The table below summarises the energy above the bulk, mean nearest-neighbour distance and layer spacing of 10 sheets that contain iodine. All values were obtained from MACE-MPA-0+D3(BJ) calculations performed in MACE.

```
crystal        form  energy above the bulk (J/m²)  mean nearest-neighbour distance (Å)  layer spacing (Å)
CdI2       2 layers                           0.2                               3.0070              6.772
CdGeI4     2 layers                           0.2                               2.9968              6.855
Bi2I3Br3   2 layers                           0.2                               2.9643              6.830
InAgI4     2 layers                           0.3                               2.9304              6.623
AgI        3 layers                           0.3                               2.9014              6.439
CrI3       2 layers                           0.3                               2.7106              6.582
LiAuI4     2 layers                           0.3                               2.7095              6.280
SbAsI3Cl3  2 layers                           0.2                               2.5755              6.321
NiICl      3 layers                           0.3                               2.5295              6.267
SI2O6      2 layers                           0.4                               1.7195              4.312
```

A larger mean nearest-neighbour distance is, for the most part, accompanied by a larger layer spacing. Comparing CdI2 with CdGeI4 illustrates a departure from the trend. With a mean nearest-neighbour distance of 3.0070 Å against 2.9968 Å, CdI2 might be expected to follow the pattern, yet its layer spacing of 6.772 Å is smaller than the 6.855 Å found for CdGeI4. Across the table, the mean nearest-neighbour distance spans from 1.7195 Å in SI2O6 up to 3.0070 Å in CdI2.